**Worked example: band gap, ionisation energy and electron affinity of films that contain selenium**

We look at 10 films that contain selenium. The table gives their band gap, ionisation energy and electron affinity. The values were calculated in GPAW 26.7.0 with PBEsol.

```
crystal          crystal structure                     film  band gap (eV)  ionisation energy (eV)  electron affinity (eV)
CdHg2Te2Se(010)                  –  14 Å, Se at the surface            0.4                     5.2                     4.8
Cu4SeO(110)                  P-43m                    6.6 Å            0.6                     5.2                     4.6
Pb5Te3Se2(010)                C2/m                    6.3 Å            1.0                     4.4                     3.4
Hg2TeSe(110)                Pmc2_1                    3.9 Å            1.0                     5.2                     4.2
Cd3TeSe2(11-20)               P3m1                    6.6 Å            1.4                     5.5                     4.1
CsBSe3(001)                 P2_1/c                   11.8 Å            1.5                     4.6                     3.1
InAgSe2(11-20)                P3m1                    4.3 Å            1.8                     5.7                     3.9
Y3P3Se2O10(100)                  –  10 Å, Se at the surface            1.8                     4.6                     2.7
MgCd2HgSe4(010)                 Cm                    4.3 Å            1.9                     5.8                     3.9
ZnSe(10-10)               wurtzite                    3.4 Å            2.3                     5.7                     3.4
```

The electron affinity ranges from 2.7 eV for Y3P3Se2O10(100) to 4.8 eV for CdHg2Te2Se(010). There is a trend. A larger band gap tends to go with a smaller electron affinity.

The trend has exceptions. One is MgCd2HgSe4(010). Its band gap is 1.9 eV, above the 1.5 eV of CsBSe3(001). But its electron affinity, 3.9 eV, is larger than the 3.1 eV of CsBSe3(001). Compare ZnSe(10-10) and Y3P3Se2O10(100) as well. The band gap is 2.3 eV for ZnSe(10-10) and 1.8 eV for Y3P3Se2O10(100). The larger band gap thus belongs to ZnSe(10-10). Even so, the electron affinity of ZnSe(10-10) (3.4 eV) is larger than that of Y3P3Se2O10(100) (2.7 eV).